### Crystals of four elements: effective electron mass and elastic constant C13

This entry holds the effective electron mass and elastic constant C13 of 11 crystals of four elements, as calculated with r2SCAN+D3(BJ)-ATM in the unnamed code.

\begin{tabular}{lrr}
\hline
crystal & electron mass (mₑ) & C13 (GPa) \\
\hline
LaSc2BiO6 (R3) & 0.666 & 71.13 \\
In4TeSeS2 (P3m1) & 0.139 & 11.35 \\
La2YAl3O9 (P-3m1) & 0.528 & 104.60 \\
Ga3InTe2Se2 (P3m1) & 0.131 & 9.52 \\
LaLuSc2O6 (R3) & 1.780 & 93.90 \\
Ga3InTeSe3 (P3m1) & 0.136 & 9.16 \\
WMoSe2S2 (P-6m2) & 0.411 & 9.30 \\
AlGa2As2P (P3m1) & 0.126 & 37.76 \\
Ba2AlSbO6 (P4/mmm) & 0.300 & 102.79 \\
LaTaGe2O8 (I-4m2) & 2.186 & 128.06 \\
KLaHf2O6 (P4/mmm) & 1.128 & 103.59 \\
\hline
\end{tabular}

- Broadly, a higher elastic constant C13 comes with a larger effective electron mass in this table, although the pattern is not strict.
- For La2YAl3O9 and LaLuSc2O6 the order is different: La2YAl3O9 has the higher elastic constant C13 (104.60 GPa versus 93.90 GPa), while its effective electron mass (0.528 mₑ) is smaller than that of LaLuSc2O6 (1.780 mₑ).
- The highest elastic constant C13 in the table belongs to LaTaGe2O8 (128.06 GPa), the lowest to Ga3InTeSe3 (9.16 GPa).
- Although Ba2AlSbO6 and KLaHf2O6 share nearly the same elastic constant C13 (102.79 GPa, 103.59 GPa), they differ clearly in effective electron mass (0.300 mₑ, 1.128 mₑ).
- The 6 crystals that contain oxygen have a mean elastic constant C13 of 100.68 GPa, the others one of 15.42 GPa.